Below are calculated density, mean nearest-neighbour distance and minimum direct gap for 16 crystals that contain titanium. Method: rSCAN, program: GPAW.

```
crystal,structure,density (g/cm³),mean nearest-neighbour distance (Å),minimum direct gap (eV)
TiO2,P6_222,2.2,1.81,4.0
TiO2,P3_221,2.2,1.81,4.0
TiO2,P3_121,2.2,1.81,4.0
TiSnF6,Fm-3m,3.0,1.94,2.6
TiSnBr6,Fm-3m,3.4,2.56,1.5
CaTiO3,cubic perovskite,3.9,2.09,2.8
TiGe,zinc blende,4.1,2.52,0.4
TiO2,P4_2/mnm,4.2,1.95,2.2
SrTiAl2O6,R32,4.7,1.91,2.2
TiO2,fluorite,4.8,2.08,2.2
SrTiO3,cubic perovskite,5.1,2.12,2.6
TiSeO,half-Heusler,5.1,2.46,0.8
TiNiGe,half-Heusler,6.7,2.43,1.6
TiNiSn,half-Heusler,7.3,2.55,1.4
PbTiO3,cubic perovskite,8.3,2.13,1.9
TiPtGe,half-Heusler,10.0,2.57,1.9
```

The 3 crystals that contain germanium have a mean minimum direct gap of 1.3 eV, the others one of 2.5 eV. There is a rough inverse trend. A larger mean nearest-neighbour distance usually comes with a smaller minimum direct gap. Compare CaTiO3 and SrTiAl2O6: CaTiO3 has a mean nearest-neighbour distance of 2.09 Å and SrTiAl2O6 one of 1.91 Å, so CaTiO3 has the larger mean nearest-neighbour distance. Its minimum direct gap is larger, though: 2.8 eV for CaTiO3, 2.2 eV for SrTiAl2O6.